### Table of distance to the site's neighbours and change in volume per atom for point defects in crystals that contain titanium

The following table holds the distance to the site's neighbours and change in volume per atom of 10 point defects in crystals that contain titanium. The values come from calculations in MACE with MACE-MPA-0.

```
crystal      crystal structure                      defect  mean distance to neighbours (Å)  change in volume (%)
LiTiS2                   P-3m1                      25% As                           2.6426                  3.69
HfTiGe2O8                I-4m2  Sb-doped, cell of 24 atoms                           2.0520                  6.82
SrTiO3        cubic perovskite  In-doped, cell of 40 atoms                           2.8165                 -0.08
TiNbInC                  P-6m2   B-doped, cell of 32 atoms                           2.2252                  0.50
TiV3O8                    Cmmm   P-doped, cell of 24 atoms                           2.3621                 13.56
TiAu                    P4/nmm                    6.25% Ag                           2.9960                  0.07
Zr3Ti4PdSi8                 Pm                      25% Sc                           2.7395                  2.44
TiSi2                     Fddd                    12.5% Mg                           2.7500                  1.30
Ti3SeS2                  P-6m2  Hf-doped, cell of 24 atoms                           2.5967                  1.37
Ti2Al2RhRu3             P4/mmm  Pd-doped, cell of 32 atoms                           2.8565                  0.41
```

In the table, the change in volume per atom of P-doped TiV3O8 (13.56 %) is the largest, and that of In-doped SrTiO3 (-0.08 %) the smallest. Across the table, the change in volume per atom mostly decreases as the distance to the site's neighbours increases.

LiTiS2 with 25% As and B-doped TiNbInC depart from this tendency. The distance to the site's neighbours of LiTiS2 with 25% As is larger (2.6426 Å against 2.2252 Å), but its change in volume per atom is larger (3.69 % against 0.50 %). The mean change in volume per atom is 6.77 % among the 3 crystals that contain oxygen and 1.40 % among the others.